We ran PBEsol calculations in GPAW for 12 films that contain aluminium. The table gives the resulting electron affinity, minimum direct gap and ionisation energy for each of them. Before these calculations, all structures had been relaxed with PBE.

| crystal | crystal structure | film | electron affinity (eV) | minimum direct gap (eV) | ionisation energy (eV) |
|---|---|---|---|---|---|
| ScAlN2(11-20) | – | 9 Å, Al at the surface | 2.928 | 1.36 | 3.833 |
| AlAuC2N4(010) | C2/m | 4.8 Å | 3.117 | 2.53 | 5.643 |
| AlInSbN3(100) | – | 10 Å, Sb at the surface | 3.199 | 1.83 | 5.031 |
| Al2O3(11-20) | R3m | 10.6 Å | 3.494 | 3.37 | 6.749 |
| Al2GaSb2As(11-20) | P3m1 | 4.3 Å | 3.522 | 1.58 | 5.073 |
| Al2Ga2AsN3(010) | Cm | 6.8 Å | 3.864 | 1.34 | 5.202 |
| Al2SbAs(11-20) | P3m1 | 8.4 Å | 3.877 | 1.38 | 5.199 |
| AlGaInAs3(010) | Imm2 | 4.2 Å | 3.943 | 1.32 | 5.268 |
| GaAlP2(11-20) | P3m1 | 9.7 Å | 3.957 | 1.90 | 5.581 |
| Al5Ga3In2N10(11-20) | – | 8 Å, In at the surface | 4.013 | 1.35 | 5.268 |
| Al3Ga2As3P2(100) | Imm2 | 8.0 Å | 4.095 | 1.20 | 5.297 |
| AlGa2As2P(010) | Imm2 | 6.0 Å | 4.949 | 0.73 | 5.235 |

At the top of the range, the minimum direct gap of Al2O3(11-20) is largest, at 3.37 eV. At the bottom sits AlGa2As2P(010), with 0.73 eV. Crystals with a larger electron affinity mostly have a smaller minimum direct gap, though the trend is not strict. An exception to this trend shows up with GaAlP2(11-20) and ScAlN2(11-20). Although GaAlP2(11-20) has the larger electron affinity of the two (3.957 eV against 2.928 eV), its minimum direct gap is larger, at 1.90 eV against 1.36 eV. The mean minimum direct gap is 1.26 eV among the 6 crystals that contain arsenic and 2.06 eV among the rest. Al2O3(11-20) and Al2GaSb2As(11-20) have nearly the same electron affinity (3.494 eV and 3.522 eV), but their values of minimum direct gap differ clearly: 3.37 eV against 1.58 eV.